# Tungsten vacancies: calculated maximum shift of a host atom and defect formation energy

All values of maximum shift of a host atom and defect formation energy in the table refer to 10 tungsten vacancies and were computed with the unnamed plane-wave code at the PBE level.

```
crystal   crystal structure                                     defect  max. shift of a host atom (Å)  defect formation energy (eV)
Tl2WCl6               Fm-3m                W vacancy, cell of 35 atoms                          0.765                         0.027
WMoN2                  P3m1                W vacancy, cell of 35 atoms                          0.292                         1.703
HfNbW2C3                R3m  W vacancy (6-fold site), cell of 27 atoms                          0.105                         2.792
WAs2                   C2/m                W vacancy, cell of 35 atoms                          0.181                         0.455
NbWMo2                 Cmm2                W vacancy, cell of 35 atoms                          0.054                         3.788
WMoSi4                   P2  W vacancy (site 2 of 3), cell of 35 atoms                          0.127                         2.237
TaW                    Cmmm                W vacancy, cell of 31 atoms                          0.096                         4.000
WMo3N4                P-3m1                W vacancy, cell of 31 atoms                          0.107                        -0.823
WSe2                      –         W vacancy, sheet, cell of 35 atoms                          0.066                         3.579
W3MoSi8                Cmmm  W vacancy (site 1 of 2), cell of 35 atoms                          0.083                         3.149
```

The defect formation energy tends to decrease as the maximum shift of a host atom increases, so that crystals whose maximum shift of a host atom is larger mostly show a lower defect formation energy. Not all pairs follow the trend. For the W vacancy in WMoN2, the maximum shift of a host atom is larger than for the W vacancy in WMo3N4 (0.292 Å against 0.107 Å), while the defect formation energy of the W vacancy in WMoN2 (1.703 eV) is higher than that of the W vacancy in WMo3N4 (-0.823 eV). An additional exception appears for the W vacancy in TaW and the W vacancy in WSe2, where the larger maximum shift of a host atom belongs to the W vacancy in TaW (0.096 Å, as opposed to 0.066 Å) even though the defect formation energy of the W vacancy in TaW is higher (4.000 eV compared with 3.579 eV). The defect formation energy is highest for the W vacancy in TaW (4.000 eV) and lowest for the W vacancy in WMo3N4 (-0.823 eV). While the maximum shift of a host atom hardly differs between the W vacancy in HfNbW2C3 (0.105 Å) and the W vacancy in WMo3N4 (0.107 Å), the defect formation energy does, being 2.792 eV for the former and -0.823 eV for the latter. The defects are neutral. Their energies refer to the exchange of atoms with the pure elements.